In the table, 9 point defects in crystals that contain beryllium appear with their maximum shift of a host atom and defect formation energy. Each value was calculated with PET-OMAD-S in UPET 0.3.1.

| crystal | crystal structure | defect | max. shift of a host atom (Å) | defect formation energy (eV) |
|---|---|---|---|---|
| TiBeTeC | R3m | C vacancy, cell of 27 atoms | 1.569 | -2.3 |
| BeSnAsP | Cc | As vacancy, cell of 31 atoms | 0.404 | 1.8 |
| ZrHfBe10 | P6/mmm | Hf-on-Be antisite (site 2 of 3), cell of 36 atoms | 0.201 | 4.0 |
| Zn3BeCd4Te8 | Pm | Zn-on-Cd antisite (site 2 of 4), cell of 32 atoms | 0.155 | -0.1 |
| Ta2Be | I4/mcm | Be vacancy, cell of 23 atoms | 0.143 | 1.6 |
| Zn3BeS4 | R3m | Zn vacancy (site 2 of 3), cell of 31 atoms | 0.132 | 4.0 |
| Be2Mo | P6_3/mmc | Mo-on-Be antisite (site 2 of 2), cell of 36 atoms | 0.129 | 3.8 |
| Be2B | antifluorite | B vacancy, cell of 47 atoms | 0.100 | 0.7 |
| Be4AlCu | Imm2 | Be-on-Al antisite, −4.5% biaxial strain in the (110) plane, cell of 36 atoms | 0.058 | -0.1 |

The defect formation energy did not follow the maximum shift of a host atom in any clear way here. In this set, the maximum shift of a host atom ranged from 0.058 Å for the Be-on-Al antisite in Be4AlCu to 1.569 Å for the C vacancy in TiBeTeC.